# Calculated Young's modulus, maximum zone-centre phonon frequency without LO shift and elastic constant C13 of crystals of two elements

The table below lists the Young's modulus, maximum zone-centre phonon frequency without LO shift and elastic constant C13 of 10 crystals of two elements, calculated with r2SCAN in the unnamed plane-wave code.

```
crystal	structure	Young's modulus (GPa)	max. phonon at Γ, no LO shift (cm⁻¹)	C13 (GPa)
AcN	wurtzite	50	390	69.8
SiSn	R-3m	72	379	35.6
Ti3W5	R32	126	322	203.5
Si11Sn	R3	152	508	33.2
TaMo2	P-3m1	266	231	201.6
WSi2	P6_222	404	422	149.4
HfN	rock salt	415	493	114.0
WO2	rutile	419	722	168.0
MoN	WC type	461	502	240.4
WC	WC type	715	619	174.9
```

Crystals with a higher maximum zone-centre phonon frequency without LO shift tend to have a higher Young's modulus as well, although the relation is not strict. AcN departs from this tendency: its maximum zone-centre phonon frequency without LO shift is higher than that of TaMo2 (390 cm⁻¹ against 231 cm⁻¹), yet its Young's modulus is lower (50 GPa against 266 GPa). In maximum zone-centre phonon frequency without LO shift, Si11Sn and MoN are almost equal, at 508 cm⁻¹ and 502 cm⁻¹. In Young's modulus, by contrast, they differ distinctly, at 152 GPa and 461 GPa. Among these crystals, the maximum zone-centre phonon frequency without LO shift is highest for WO2 (722 cm⁻¹) and lowest for TaMo2 (231 cm⁻¹).